Crystals of three elements, calculated Poisson's ratio and shear modulus

For 14 crystals of three elements, the Poisson's ratio and shear modulus were calculated with N12 in VASP. The values are given below.

| crystal | structure | Poisson's ratio | shear modulus (GPa) |
|---|---|---|---|
| MgHgTe2 | I-42d | 0.336 | 13.30 |
| LiGaSe2 | I-42d | 0.292 | 18.86 |
| AlAuTe2 | I-42d | 0.329 | 20.83 |
| BeCu3S4 | P-43m | 0.343 | 33.51 |
| LuAuO2 | P6_3/mmc | 0.379 | 34.50 |
| Al3BiAs2 | Imm2 | 0.260 | 35.27 |
| Al3SbAs2 | Imm2 | 0.260 | 38.41 |
| Al3As2P | Imm2 | 0.264 | 45.39 |
| BaTiO3 | R3m | 0.305 | 49.28 |
| MgTiO3 | R3c | 0.290 | 83.06 |
| BaTiO3 | cubic perovskite | 0.235 | 114.86 |
| BaGeO3 | cubic perovskite | 0.207 | 115.96 |
| BaSiO3 | cubic perovskite | 0.228 | 135.71 |
| MgSiO3 | R3c | 0.235 | 154.94 |

MgSiO3 has the highest shear modulus (154.94 GPa) and MgHgTe2 the lowest shear modulus (13.30 GPa). A tendency is seen for the shear modulus to be lower in crystals whose Poisson's ratio is higher. LuAuO2 and LiGaSe2 run against this. LuAuO2 has the higher Poisson's ratio (0.379 against 0.292), but its shear modulus, 34.50 GPa, is higher than the 18.86 GPa of LiGaSe2. LiGaSe2 and MgTiO3 have nearly the same Poisson's ratio (0.292 and 0.290) but clearly different shear moduli (18.86 GPa and 83.06 GPa). A mean shear modulus of 98.33 GPa is found for the 7 crystals that contain oxygen, against 29.37 GPa for the rest.